Computed minimum direct gaps for crystals of four elements

This entry records the minimum direct gaps of 7 crystals of four elements. The values came from vdW-DF-cx calculations run in SIESTA. The crystal structures had been relaxed with PBE before these calculations. The mean atomic mass was added from the formula and did not come from the calculations.

| crystal | structure | mean atomic mass (u) | minimum direct gap (eV) |
|---|---|---|---|
| Ba2SrZr3O9 | P4/mmm | 52 | 3.375 |
| ZrTiPb2O6 | Pmm2 | 65 | 2.573 |
| ZrHfGeO6 | P3m1 | 49 | 2.145 |
| ZrHfSnO6 | P3m1 | 54 | 2.885 |
| ZrHfSiO6 | P3m1 | 44 | 2.375 |
| Ba2ZrHfO6 | Fm-3m | 64 | 3.220 |
| La2ZrS2N2 | P-6m2 | 66 | 0.288 |

Ba2SrZr3O9 came out with the largest minimum direct gap (3.375 eV), while La2ZrS2N2 had the smallest minimum direct gap (0.288 eV). No clear tendency linked the minimum direct gap to the mean atomic mass among these crystals. The calculations left open whether each of these crystals can be made. Some were only ever described on paper.